## Data on crystals that contain aluminium: minimum direct gaps

The minimum direct gaps of the 11 crystals that contain aluminium in the following table are calculated values, obtained with r2SCANh as implemented in the unnamed code. The calculations start from structures that had already been relaxed with PBEsol. The column of mean atomic masses is taken from the formulas and does not come from the calculations.

```
crystal      structure  mean atomic mass (u)  minimum direct gap (eV)
AlGaO3             R3c                 28.94                      5.7
Al2GaB2N5          R3m                 21.53                      4.8
La2ScAlO6       P2_1/c                 44.58                      5.9
Al2InB2N5          R3m                 26.04                      2.0
ScAl2B2N5          R3m                 19.06                      4.0
LaAl2BiO6          R32                 49.78                      4.0
Al3As2P           P3m1                 43.63                      3.3
AlGa3In2N6        P3m1                 45.82                      1.5
AlGa3In2Sb6       P3m1                 99.70                      0.4
AlGa3In2P6        P3m1                 54.30                      1.9
AlGa3In2As6       P3m1                 76.28                      0.8
```

The minimum direct gap is largest for La2ScAlO6, at 5.9 eV, and smallest for AlGa3In2Sb6, at 0.4 eV. The minimum direct gap and the mean atomic mass tend to move in opposite directions: where the minimum direct gap is larger, the mean atomic mass is mostly lower. This is not without exceptions. La2ScAlO6, whose minimum direct gap of 5.9 eV is larger than that of ScAl2B2N5 (4.0 eV), has a mean atomic mass of 44.58 u, which is higher than the 19.06 u of ScAl2B2N5. Another case of this kind is found in LaAl2BiO6 and Al2InB2N5. At 4.0 eV, the minimum direct gap of LaAl2BiO6 is larger than the 2.0 eV of Al2InB2N5, but the mean atomic mass of LaAl2BiO6, 49.78 u, is higher than the 26.04 u of Al2InB2N5. Among the 5 crystals that contain indium, the minimum direct gap averages 1.3 eV, whereas the others give a mean of 4.6 eV. The minimum direct gap varies without a consistent direction in the series AlGa3In2N6 1.5 eV, AlGa3In2P6 1.9 eV, AlGa3In2As6 0.8 eV, AlGa3In2Sb6 0.4 eV.